For 9 crystals of space group P-3m1 that contain antimony, we calculate the product of resistivity and mean free path, formation energy and basal-plane Drude plasma energy with PBEsol, running the calculations in the unnamed plane-wave code, and collect the results in the table below.

| crystal | resistivity × mean free path (×10⁻¹⁶ Ω m²) | formation energy (eV/atom) | basal-plane Drude plasma energy (eV) |
|---|---|---|---|
| CuAgSb2 | 9.846 | 0.040 | 7.33 |
| SrCu2Sb2 | 18.495 | -0.298 | 4.15 |
| LaAl2Sb2 | 13.427 | -0.348 | 5.34 |
| CaSn2Sb2 | 22.881 | -0.261 | 3.79 |
| Y3Sb2S | 27.632 | -1.487 | 3.70 |
| SrSn2Sb2 | 23.540 | -0.316 | 3.68 |
| La3Sb2S | 31.341 | -1.557 | 3.06 |
| CaCu2Sb2 | 18.544 | -0.297 | 4.21 |
| Lu3Sb2S | 25.940 | -1.298 | 3.97 |

Sort the crystals by formation energy, and their products of resistivity and mean free path mostly run the other way. Compare CaSn2Sb2 with LaAl2Sb2. The formation energy is higher for CaSn2Sb2, -0.261 eV/atom against -0.348 eV/atom, and still the product of resistivity and mean free path of CaSn2Sb2 is larger: 22.881 ×10⁻¹⁶ Ω m² against 13.427 ×10⁻¹⁶ Ω m². The highest formation energy belongs to CuAgSb2 (0.040 eV/atom) and the lowest to La3Sb2S (-1.557 eV/atom). On average, the formation energy comes to -1.447 eV/atom for the 3 crystals that contain sulfur and to -0.247 eV/atom for the rest.